Listed below are 10 crystals of space group P4/mmm together with their elastic constant C44 and shear modulus, as obtained from calculations with EAM in LAMMPS 22 Jul 2025.

```
crystal   C44 (GPa)  shear modulus (GPa)
Ta5W4Mo      115.26                  100
NiCu2Pt       87.38                   59
FePdPt2      100.39                   74
Co2NiCu3      98.51                   66
Fe6CoPt5      88.78                   43
ZrTiCu2       74.30                   41
MgAuPd6       52.79                   35
CoNi9Pt2     109.21                   73
Fe6PdPt       82.72                   43
FeNi6Pt      116.40                   71
```

Crystals with a higher shear modulus tend to have a higher elastic constant C44 as well, although the relation is not strict. A counterexample is provided by FePdPt2 and FeNi6Pt. The former has the higher shear modulus, 74 GPa as opposed to 71 GPa, but the lower elastic constant C44, 100.39 GPa as opposed to 116.40 GPa. The crystals Ta5W4Mo and MgAuPd6 mark the two ends of the range in shear modulus, with 100 GPa and 35 GPa, respectively.